For 6 crystals of space group P6_3/mmc, we calculated the densities of states near the Fermi level. The calculations used LAK and were carried out in VASP. These calculations start from structures relaxed with PBEsol. No calculation was needed for the mean atomic mass. The chemical formula fixes it.

| crystal | DOS within 0.2 eV of the Fermi level (states/eV per atom) | mean atomic mass (u) |
|---|---|---|
| Pd2Ge | 0.4 | 95.2 |
| Pt2Ge | 0.5 | 154.3 |
| Ni2Si | 0.5 | 48.5 |
| Ni2Ge | 0.6 | 63.3 |
| Ti3Sn | 0.9 | 65.6 |
| La2Ge | 1.3 | 116.8 |

Sorting the crystals by density of states near the Fermi level does not sort them by mean atomic mass in any recognisable way. Of all the crystals here, La2Ge has the highest density of states near the Fermi level, at 1.3 states/eV per atom. Pd2Ge has the lowest, at 0.4 states/eV per atom. In Ni2Ge 0.6 states/eV per atom, Pd2Ge 0.4 states/eV per atom, Pt2Ge 0.5 states/eV per atom, a single element moves down its group. The density of states near the Fermi level follows no steady trend along the way.